The following table gives change in volume per atom and distance to the site's neighbours for 18 point defects in crystals that contain strontium. The values were obtained from PBEsol calculations performed with VASP 6.6.1.

```
crystal     crystal structure                      defect  change in volume (%)  mean distance to neighbours (Å)
SrGaSiH                  P3m1  Al-doped, cell of 36 atoms                 0.210                            1.753
SrTiO3                 I4/mcm                     4.17% N                 0.544                            1.941
Sr2ZrTiO6                I4/m                     8.33% F                 1.276                            2.177
SrCuP                P6_3/mmc  Zn-doped, cell of 24 atoms                 0.605                            2.375
SrF2                 fluorite  Ag-doped, cell of 24 atoms                -1.818                            2.423
SrO                 rock salt                    12.5% Ag                -3.095                            2.576
Sr5CdO6                  Pmmm  Pb-doped, cell of 24 atoms                 0.244                            2.594
SrSnCO                   P3m1  Cl-doped, cell of 36 atoms                 3.457                            2.720
SrHfNi2Bi2                R3m                    12.5% Al                 4.038                            2.753
SrIn2As2             P6_3/mmc  Pb-doped, cell of 30 atoms                 1.971                            2.830
Ba3SrNb2O9              P-3m1   K-doped, cell of 30 atoms                -0.624                            2.968
SrInAs                   P3m1                    11.1% Na                -1.145                            3.056
SrB6                    Pm-3m  Na-doped, cell of 56 atoms                -0.216                            3.065
SrInSn               P6_3/mmc                      25% Hg                -0.315                            3.113
SrCd                CsCl type                    12.5% In                 0.101                            3.445
SrAl2             cubic Laves                      25% Ba                 1.619                            3.471
Sr2Al7In                 C222                      25% Ba                 1.000                            3.533
SrAu5                  P6/mmm                      25% Cs                 1.512                            3.544
```

Within this set, the distance to the site's neighbours shows no consistent dependence on the change in volume per atom. Of all entries, the change in volume per atom is largest for SrHfNi2Bi2 with 12.5% Al, at 4.038 %, and smallest for SrO with 12.5% Ag, at -3.095 %.